The ionisation energy, surface energy and minimum direct gap of 10 films that contain tin are tabulated below. I obtained them from calculations with PBEsol, carried out in GPAW 26.7.0.

| crystal | crystal structure | film | ionisation energy (eV) | surface energy (J/m²) | minimum direct gap (eV) |
|---|---|---|---|---|---|
| SnF2(101) | P4_12_12 | 8.6 Å | 5.9 | 0.13 | 3.649 |
| GeSnS2(010) | Cm | 7.8 Å | 4.7 | 0.24 | 0.922 |
| GeSnTeSe(010) | R3m | 4.2 Å | 4.7 | 0.27 | 0.863 |
| SnS(110) | rock salt | 12.2 Å | 4.3 | 0.28 | 0.543 |
| Sn3Se2S(10-10) | P-3m1 | 7.2 Å | 5.0 | 0.32 | 0.749 |
| SnSeS(110) | I4_1md | 7.9 Å | 5.8 | 0.34 | 0.688 |
| SrMoSnO6(11-20) | P312 | 5.3 Å | 7.2 | 0.73 | 1.593 |
| CdSnO3(001) | Pnma | 11.0 Å | 6.7 | 1.24 | 0.867 |
| Sr2HfSnO6(100) | I4/m | 8.5 Å | 6.0 | 1.31 | 2.535 |
| GeSnO4(001) | P2_1/c | 7.4 Å | 7.4 | 1.55 | 0.953 |

I see a tendency for the ionisation energy to follow the surface energy: where the surface energy is higher, the ionisation energy is mostly higher too. Not every crystal fits. Compared with SnF2(101), SnS(110) has a higher surface energy (0.28 J/m² versus 0.13 J/m²) but a lower ionisation energy (4.3 eV versus 5.9 eV). Mean ionisation energy: 6.8 eV for the 4 crystals that contain oxygen, 5.1 eV for the others. GeSnO4(001) has the highest ionisation energy in the table, at 7.4 eV, and SnS(110) the lowest ionisation energy, at 4.3 eV.